We start with 11 crystals of space group P-4m2. Their volume per atom, density and density of states near the Fermi level were calculated with PBE in VASP, and the table shows the results. Not every crystal in this list is necessarily one that can be made. Calculations of this kind cannot settle that question, and some of the crystals exist only on paper.

```
crystal	volume per atom (Å³)	density (g/cm³)	DOS within 0.2 eV of the Fermi level (states/eV per atom)
Mn2Co3Pt3	13.3	13.63	1.4
Mn2Co3Pd3	13.4	9.37	1.1
NiPd2MoGe2	15.2	9.34	1.0
Mn2Co3Ni3	11.1	8.67	1.4
Sc2Cu3Ru3C2	13.2	7.67	0.3
Ba3Hf3Al2O2	23.9	7.19	0.5
LuAlSnC2	17.7	6.48	0.5
Zr2Al3In3	20.1	6.27	0.5
Ge3Pb	28.4	6.21	0.1
Ba3Ca2Bi3	42.1	5.52	0.7
BSbP2	18.3	4.42	0.3
```

Compare Mn2Co3Ni3 1.4 states/eV per atom, Mn2Co3Pd3 1.1 states/eV per atom, Mn2Co3Pt3 1.4 states/eV per atom. These crystals differ in one element only, taken from successive periods of the same group, yet the density of states near the Fermi level does not move steadily one way. As a rule, though not without exceptions, the crystals whose density is higher also have a higher density of states near the Fermi level. Not every pair follows this pattern. Compare Sc2Cu3Ru3C2 and Ba3Ca2Bi3: Sc2Cu3Ru3C2 has the higher density, 7.67 g/cm³ to 5.52 g/cm³, and still its density of states near the Fermi level, 0.3 states/eV per atom, is lower than the 0.7 states/eV per atom of Ba3Ca2Bi3.